Computed work function, density of states near the Fermi level and mean nearest-neighbour distance of films that contain copper

For 7 films that contain copper, work function, density of states near the Fermi level and mean nearest-neighbour distance were calculated with PBE+D3 in CP2K. The table sums up what came out.

```
crystal          crystal structure                    film  work function (eV)  DOS within 0.2 eV of the Fermi level (states/eV per atom)  mean nearest-neighbour distance (Å)
CuAgAuSn(10-10)                  –  8 Å, Ag at the surface                4.35                                                      0.361                                 2.62
InCuAuSn(10-10)                  –  8 Å, In at the surface                3.93                                                      0.363                                 2.68
CuBi(11-20)              NiAs type                   8.7 Å                4.18                                                      0.365                                 2.64
CuAuSnSb(10-10)                  –  8 Å, Sb at the surface                4.89                                                      0.445                                 2.65
MgCuO2(001)                      –  8 Å, Cu at the surface                5.20                                                      0.453                                 2.08
CuAuSn2(10-10)                   –  8 Å, Sn at the surface                4.18                                                      0.609                                 2.67
Cu2SeBr(11-20)                 R3m                   5.8 Å                5.63                                                      1.022                                 2.37
```

For work function, the range runs from 3.93 eV for InCuAuSn(10-10) up to 5.63 eV for Cu2SeBr(11-20). Sorting by work function mostly sorts by mean nearest-neighbour distance in reverse: crystals with a larger work function generally show a smaller mean nearest-neighbour distance.

CuAuSnSb(10-10) goes against this: its work function is larger than that of CuAgAuSn(10-10) (4.89 eV against 4.35 eV), yet its mean nearest-neighbour distance is larger (2.65 Å against 2.62 Å). Taking the 4 crystals that contain tin as one group, their mean work function is 4.34 eV, while the rest of the table averages 5.00 eV.